The unnamed code was used to calculate the Debye temperature, Young's modulus and minimum optical phonon frequency of 9 crystals that contain molybdenum with HSE06, and the results were entered in the table.

| crystal | structure | elastic Debye temperature (K) | Young's modulus (GPa) | min. optical phonon at Γ (cm⁻¹) |
|---|---|---|---|---|
| NbCu6Mo | P4/mmm | 347 | 146.66 | 49.25 |
| Cu2Mo | P6/mmm | 422 | 220.85 | 60.71 |
| HfMoSi | P-62m | 393 | 239.33 | 74.88 |
| Pt4Mo | I4/m | 332 | 309.06 | 114.62 |
| TaW2Mo | Heusler | 360 | 324.32 | 174.97 |
| TaMo7 | P4/mmm | 457 | 346.43 | 141.04 |
| MoP2 | Cmc2_1 | 667 | 355.02 | 224.39 |
| AlMoO4 | Cmmm | 830 | 382.95 | 158.92 |
| V3MoN4 | P-6m2 | 1018 | 706.34 | 268.09 |

- The minimum optical phonon frequency ranged from 49.25 cm⁻¹ for NbCu6Mo to 268.09 cm⁻¹ for V3MoN4.
- A higher Young's modulus mostly went together with a higher minimum optical phonon frequency.
- An exception was TaMo7: its Young's modulus of 346.43 GPa was higher than the 324.32 GPa of TaW2Mo, yet its minimum optical phonon frequency, 141.04 cm⁻¹, was lower than that of TaW2Mo, 174.97 cm⁻¹.